### Table of elastic constant C13 and shear modulus for crystals that contain aluminium

Elastic constant C13 and shear modulus were calculated for 7 crystals that contain aluminium with PET-OMat-S+D3(BJ) in UPET and are collected below.

```
crystal     structure  C13 (GPa)  shear modulus (GPa)
YAlN2          P4/mmm      93.00               142.08
AlN          wurtzite      91.64               123.56
AlIn4As5        I-4m2      45.18                27.36
AlInSe3           R3c      43.08                27.61
Al4GaAs4P         R3m      38.32                41.19
InAlSb2         P-4m2      36.34                21.57
AlGa2InTe4       P3m1      10.84                14.82
```

Range of shear modulus: from 14.82 GPa for AlGa2InTe4 to 142.08 GPa for YAlN2. In most rows a higher elastic constant C13 goes with a higher shear modulus. AlIn4As5 vs Al4GaAs4P: the elastic constant C13 of AlIn4As5 is higher (45.18 GPa vs 38.32 GPa), its shear modulus lower (27.36 GPa vs 41.19 GPa). Contrary to the trend. 4 crystals contain indium. Their mean shear modulus is 22.84 GPa, against 102.28 GPa for the rest.